**Maximum shift of a host atom and defect formation energy for a set of fluorine interstitials in crystals that contain sulfur**

The table lists the maximum shift of a host atom and defect formation energy of 6 fluorine interstitials in crystals that contain sulfur. All values were calculated with PBE+D3(BJ) in GPAW.

| crystal | crystal structure | defect | max. shift of a host atom (Å) | defect formation energy (eV) |
|---|---|---|---|---|
| SnSeS | P3m1 | F interstitial, cell of 28 atoms | 1.698 | −1.17 |
| ZrSeS | P3m1 | F interstitial, cell of 28 atoms | 0.834 | −1.74 |
| TaWS4 | P-6m2 | F interstitial, cell of 25 atoms | 0.646 | −0.27 |
| Mo2TeSe2S | P3m1 | F interstitial, cell of 25 atoms | 0.411 | 0.07 |
| W2Se3S | P-6m2 | F interstitial, cell of 37 atoms | 0.181 | 1.26 |
| WMoS4 | P-6m2 | F interstitial, cell of 25 atoms | 0.156 | −0.08 |

The maximum shift of a host atom ranges from 0.156 Å for the F interstitial in WMoS4 to 1.698 Å for the F interstitial in SnSeS. Crystals with a higher defect formation energy mostly have a smaller maximum shift of a host atom. There are exceptions.

The tendency fails for the F interstitial in SnSeS and the F interstitial in ZrSeS. Of the two, the F interstitial in SnSeS has the higher defect formation energy, with −1.17 eV against −1.74 eV. But the maximum shift of a host atom of the F interstitial in SnSeS is larger: 1.698 Å against 0.834 Å. The maximum shift of a host atom averages 0.328 Å over the 3 crystals that contain tungsten. Over the rest it averages 0.981 Å. Only neutral defects are considered. Atoms removed or added are exchanged with the pure elements.